## Crystals that contain lanthanum: calculated maximum atomic spin moment and volume per atom

For 13 crystals that contain lanthanum, the maximum atomic spin moment and volume per atom were calculated with PBEsol using VASP, and the results are collected in the following table.

```
crystal              max. spin moment of an atom (μB)  volume per atom (Å³)
La2MnCoSiGe (Pm)                                  2.0                  19.7
La2MnAlO6 (P4/mmm)                                3.0                  11.0
Ba2LaRuO6 (R-3)                                   2.0                  15.4
LaMnGe (P4/nmm)                                   2.0                  20.4
LaMnO3 (R-3)                                      3.9                  11.6
La2HfMnO6 (P4/mmm)                                2.6                  12.6
La4NiCuO8 (Cmmm)                                  0.4                  13.9
La2MnFeO6 (R-3)                                   3.6                  11.6
LaSmCl6 (P-6)                                     5.1                  24.9
La3Mn3Al2C2 (P-4m2)                               3.3                  19.1
La2VNiO6 (P4/mmm)                                 0.9                  11.2
La3TiAl2O9 (Cmmm)                                 0.6                  11.2
La2VCoS6 (P4/mmm)                                 1.1                  18.4
```

Within this set, the maximum atomic spin moment of a crystal gives little indication of its volume per atom.